Calculated band gap, volume per atom and density of crystals of two elements

Using PBE+D4 in VASP, we obtain the band gap, volume per atom and density of 13 crystals of two elements. The table below lists the results. The mean atomic mass in the table is not a result of the calculations but follows from the formula.

| crystal | structure | band gap (eV) | mean atomic mass (u) | volume per atom (Å³) | density (g/cm³) |
|---|---|---|---|---|---|
| BiSb | P2/m | 0.0 | 165 | 32.446 | 8.5 |
| AuBr | P4_2/ncm | 1.5 | 138 | 27.336 | 8.4 |
| BiTe | P-3m1 | 0.0 | 168 | 33.650 | 8.3 |
| BiSb | wurtzite | 0.0 | 165 | 40.420 | 6.8 |
| Sb2Se3 | R-3m | 0.0 | 96 | 26.250 | 6.1 |
| YbC6 | P6_3/mmc | 0.0 | 35 | 10.092 | 5.8 |
| InSb | wurtzite | 0.0 | 118 | 34.962 | 5.6 |
| BaTe | rock salt | 1.6 | 132 | 42.332 | 5.2 |
| MgTe | NiAs type | 0.8 | 76 | 25.569 | 4.9 |
| MgI2 | R-3m | 3.2 | 93 | 33.771 | 4.6 |
| CsI | rock salt | 4.0 | 130 | 57.671 | 3.7 |
| Na2S | P6_3/mmc | 1.8 | 26 | 20.030 | 2.2 |
| LiAl | Fd-3m | 0.0 | 17 | 15.534 | 1.8 |

The density ranges from 1.8 g/cm³ for LiAl to 8.5 g/cm³ for BiSb (P2/m). The density and the mean atomic mass largely go together: a higher density usually comes with a higher mean atomic mass. An exception is YbC6: its density of 5.8 g/cm³ is higher than that of CsI (3.7 g/cm³), while its mean atomic mass of 35 u is lower than that of CsI (130 u). The lower density of CsI compared with YbC6 comes entirely from volume. Each atom of CsI occupies 57.671 Å³, each atom of YbC6 only 10.092 Å³, and this outweighs the heavier atoms of CsI.